## Calculated lattice parameter a and minimum direct gap of crystals of space group Pmm2

Listed here are 8 crystals of space group Pmm2 together with their lattice parameter a and minimum direct gap, as calculated in VASP 6.6.1 at the rVV10 level. The mean atomic mass column is derived from the formula, not from the calculations.

| crystal | mean atomic mass (u) | a (Å) | minimum direct gap (eV) |
|---|---|---|---|
| SrPbPBr | 101 | 4.25 | 1.002 |
| AlB3As2N2 | 30 | 3.17 | 1.017 |
| SrPbPCl | 90 | 4.23 | 1.031 |
| GaB3As2N2 | 35 | 3.18 | 1.060 |
| AlGaS2Br2 | 53 | 3.57 | 1.413 |
| GaB3P2N2 | 24 | 3.08 | 1.427 |
| NbPb2BiO6 | 81 | 3.98 | 1.533 |
| Ba2NbBiO6 | 67 | 4.13 | 2.254 |

Of the crystals listed, SrPbPBr has the largest lattice parameter a (4.25 Å) and GaB3P2N2 the smallest (3.08 Å). There is a broad tendency for the lattice parameter a and the mean atomic mass to rise together, with some exceptions. The tendency does not hold for Ba2NbBiO6 and NbPb2BiO6. Although Ba2NbBiO6 has a larger lattice parameter a (4.13 Å, against 3.98 Å for NbPb2BiO6), its mean atomic mass of 67 u is lower than the 81 u of NbPb2BiO6.